The table lists static permittivity and formation energy for 8 crystals of space group P3m1 that contain sulfur, calculated with PBEsol in Quantum ESPRESSO 7.5.

```
crystal    static relative permittivity  formation energy (eV/atom)
YAgS2                              14.3                       -1.38
ScCuS2                             20.2                       -1.36
Mg2SeS                              7.1                       -1.31
CaZn2SeS2                           9.3                       -1.06
MgZn3S4                             8.4                       -0.96
ZnBeS2                              8.1                       -0.92
Zn2CdS3                             9.5                       -0.73
Zn3Se2S                             9.9                       -0.71
```

Static permittivity and formation energy do not follow each other in any evident way here.